### Values of longitudinal speed of sound and shear modulus for crystals of space group Amm2

This table lists the longitudinal speed of sound and shear modulus of 12 crystals of space group Amm2, calculated with PET-OMAD-S in UPET.

| crystal | longitudinal speed of sound (km/s) | shear modulus (GPa) |
|---|---|---|
| Ta5NbC3N3 | 6.2 | 156.70 |
| Sc6AlGa3N10 | 9.0 | 152.92 |
| W2SiGe3 | 5.8 | 145.60 |
| Ta2Ru3MoSi3 | 6.0 | 111.90 |
| Sr2CaV2O7 | 7.3 | 82.22 |
| Ca4InAuN2 | 4.1 | 25.97 |
| Ca2GaPb | 3.6 | 23.34 |
| ZnCd3TeSe2S | 3.6 | 16.87 |
| Mg3ZnTeSe2S | 4.3 | 15.77 |
| Cd4Te3Se | 3.2 | 13.56 |
| K4Ag2AsP | 3.3 | 12.70 |
| Ag7Au2Sn3 | 3.1 | 8.83 |

Ta5NbC3N3 comes out on top for shear modulus with 156.70 GPa, while Ag7Au2Sn3 sits at the bottom with 8.83 GPa. There is a general tendency here: the shear modulus is mostly higher where the longitudinal speed of sound is higher.

Sr2CaV2O7 doesn't follow this tendency: its longitudinal speed of sound is higher than that of W2SiGe3 (7.3 km/s against 5.8 km/s), yet its shear modulus is lower (82.22 GPa against 145.60 GPa). On average, the shear modulus is 15.40 GPa for the 3 crystals that contain selenium and 80.02 GPa for the rest.